Here are 17 crystals that contain potassium with their band gap and volume per atom. None of these numbers were measured. They come from HSE06 calculations run in the unnamed code.

```
crystal             band gap (eV)  volume per atom (Å³)
KLi7O4 (P-43m)               5.63                  9.87
KBaV2O6 (Fm-3m)              0.00                 11.28
KSrTi2O6 (P4/mmm)            0.00                 11.90
KNbO3 (R3m)                  3.89                 12.97
KNbO3 (P4mm)                 2.95                 12.97
KBaTa2O6 (Fm-3m)             0.00                 13.14
Rb2KTa2NbO9 (P3m1)           3.95                 13.17
RbK2Nb3O9 (P3m1)             4.02                 13.20
KSrHf2O6 (P4/mmm)            0.00                 14.15
KSrZr2O6 (P4/mmm)            0.00                 14.34
KBaHf2O6 (Fm-3m)             0.00                 14.46
K5Li3O4 (P-43m)              3.46                 17.59
K2Ge2Pb2O7 (P-3)             4.22                 18.03
K7LiO4 (P-43m)               3.14                 20.31
KLiMnCl6 (P312)              2.43                 26.89
KMnAgCl6 (P312)              1.51                 29.08
KNaMnCl6 (P312)              2.43                 29.24
```

The volume per atom ranges from 9.87 Å³ for KLi7O4 up to 29.24 Å³ for KNaMnCl6. Does the volume per atom follow the band gap here? Not in any clear way.